## Distance to the site's neighbours and density of states near the Fermi level of point defects in crystals that contain tin

This entry collects distance to the site's neighbours and density of states near the Fermi level for 16 point defects in crystals that contain tin. None of the values is measured: I calculated all of them in the unnamed plane-wave code with HSE06.

```
crystal     crystal structure                      defect  mean distance to neighbours (Å)  DOS within 0.4 eV of the Fermi level (states/eV per atom)
V3Sn                    Pm-3n  Ti-doped, cell of 32 atoms                           2.8928                                                       0.88
Ti2Sn                P6_3/mmc                      25% Sb                           2.9018                                                       0.62
Ti5Sn3               P6_3/mcm  Zr-doped, cell of 32 atoms                           3.2266                                                       0.51
CuPd2Sn                  Pmmm                    6.25% Au                           2.8485                                                       0.38
IrSn2                fluorite  In-doped, cell of 24 atoms                           2.7871                                                       0.36
AuSn                NiAs type                    6.25% Ga                           2.8618                                                       0.33
CoSn2                  I4/mcm  Rh-doped, cell of 24 atoms                           2.7540                                                       0.31
RhSn2                  I4/mcm  Bi-doped, cell of 24 atoms                           3.2549                                                       0.31
PtSn2                fluorite  Ni-doped, cell of 24 atoms                           2.7272                                                       0.30
NiCuPd4Sn2               Pmmm                    6.25% Pt                           2.7772                                                       0.30
Ir5Sn7                   I4mm  Co-doped, cell of 36 atoms                           2.6928                                                       0.28
CuSn                NiAs type  Au-doped, cell of 32 atoms                           2.7613                                                       0.25
Sn5Se7                   C2/m                    6.67% Bi                           2.7461                                                       0.21
Cu3Sn                P6_3/mmc                    16.7% Mn                           2.7757                                                       0.21
Pd9Sn2Bi               P4/mmm                    12.5% Cd                           2.8540                                                       0.19
Sn                    diamond                    3.12% Fe                           2.6655                                                       0.14
```

I see a general tendency for the density of states near the Fermi level to be higher in crystals whose distance to the site's neighbours is larger. The density of states near the Fermi level of Pd9Sn2Bi with 12.5% Cd is lower than that of Rh-doped CoSn2 (0.19 states/eV per atom against 0.31 states/eV per atom), even though Pd9Sn2Bi with 12.5% Cd has the larger distance to the site's neighbours (2.8540 Å against 2.7540 Å). The distance to the site's neighbours ranges from 2.6655 Å for Sn with 3.12% Fe to 3.2549 Å for Bi-doped RhSn2.